### Crystals that contain rubidium: calculated effective hole mass and band gap

The table lists the effective hole mass and band gap of 8 crystals that contain rubidium, calculated with PBE in GPAW. The mean atomic mass follows directly from the formula of each crystal and is not a calculated result. It should be kept in mind that some of these crystals are known only from calculations. Whether all of them can be made is not shown here.

| crystal | structure | mean atomic mass (u) | hole mass (mₑ) | band gap (eV) |
|---|---|---|---|---|
| Cs2RbSn3Br9 | P-3m1 | 95 | 0.064 | 0.62 |
| CsRb2Sn3Br9 | P-3m1 | 92 | 0.064 | 0.63 |
| CsRbCdSnI6 | P2/m | 121 | 0.322 | 0.85 |
| CsRbLu2Se4 | P-1 | 111 | 0.400 | 1.92 |
| CsRbLu2Se4 | P1 | 111 | 0.400 | 1.92 |
| RbAgI2 | P-3m1 | 112 | 1.009 | 2.15 |
| RbAgBr2 | P-3m1 | 88 | 1.243 | 2.17 |
| RbAgCl2 | P-3m1 | 66 | 1.654 | 2.52 |

A general tendency is seen: as the effective hole mass becomes larger, the band gap mostly becomes larger too. If the table is divided, the 5 crystals that contain caesium give a mean effective hole mass of 0.250 mₑ, and the others give 1.302 mₑ. The series RbAgCl2 1.654 mₑ, RbAgBr2 1.243 mₑ, RbAgI2 1.009 mₑ, in which one element is exchanged down its group, shows the effective hole mass falling at each step.